## Calculated electron affinity and minimum direct gap of films that contain indium

The following table contains calculated values of the electron affinity and minimum direct gap for 8 films that contain indium. The calculations were performed in PySCF 2.15.1 with PBEsol. The crystal structures used here had previously been relaxed with PBE.

| crystal | crystal structure | film | electron affinity (eV) | minimum direct gap (eV) |
|---|---|---|---|---|
| InSb(110) | zinc blende | 9.4 Å | 3.862 | 0.69 |
| InAlSb2(11-20) | R3m | 9.1 Å | 3.956 | 0.96 |
| AlIn4Sb3As2(11-20) | R3m | 9.0 Å | 4.010 | 0.75 |
| In6BiSb2AsP2(100) | – | 9 Å, Bi at the surface | 4.064 | 0.19 |
| In3SbAsP(100) | – | 9 Å, As at the surface | 4.198 | 0.52 |
| In2AsP(100) | Pmn2_1 | 6.4 Å | 4.486 | 0.55 |
| AlInSbAs(11-20) | R3m | 6.6 Å | 4.612 | 0.47 |
| In2CdSe4(101) | I-42m | 5.3 Å | 4.620 | 1.26 |

The electron affinity ranges from 3.862 eV for InSb(110) to 4.620 eV for In2CdSe4(101). From these data, no systematic connection between electron affinity and minimum direct gap can be identified.